### Net spin moment per atom and formation energy of crystals of space group P-4m2

Calculations with PBE, carried out in VASP 6.6.1, yielded the net spin moment per atom and formation energy of the 6 crystals of space group P-4m2 shown in the table.

| crystal | net moment per atom (μB) | formation energy (eV/atom) |
|---|---|---|
| V4Ni3P8 | 0.000 | −0.486 |
| Co3Rh3WMo | 0.162 | −0.091 |
| ZrV3O8 | 0.250 | −2.579 |
| Mn2Ni3Cu3 | 1.148 | −0.039 |
| Mn2Ni3Au3 | 1.160 | −0.073 |
| Mn2Ni3Ag3 | 1.167 | 0.139 |

Values of net spin moment per atom extend from 0.000 μB, calculated for V4Ni3P8, up to 1.167 μB, calculated for Mn2Ni3Ag3. Crystals with a larger net spin moment per atom tend to have a higher formation energy as well. One departure is seen for ZrV3O8, whose net spin moment per atom of 0.250 μB is larger than the 0.000 μB of V4Ni3P8, while its formation energy of −2.579 eV/atom is lower than the −0.486 eV/atom of V4Ni3P8. The 3 crystals that contain manganese have a mean net spin moment per atom of 1.158 μB, against 0.137 μB for the remaining ones. Along the series Mn2Ni3Cu3 1.148 μB, Mn2Ni3Ag3 1.167 μB, Mn2Ni3Au3 1.160 μB, where only one element changes down a group, the net spin moment per atom rises at some steps and falls at others.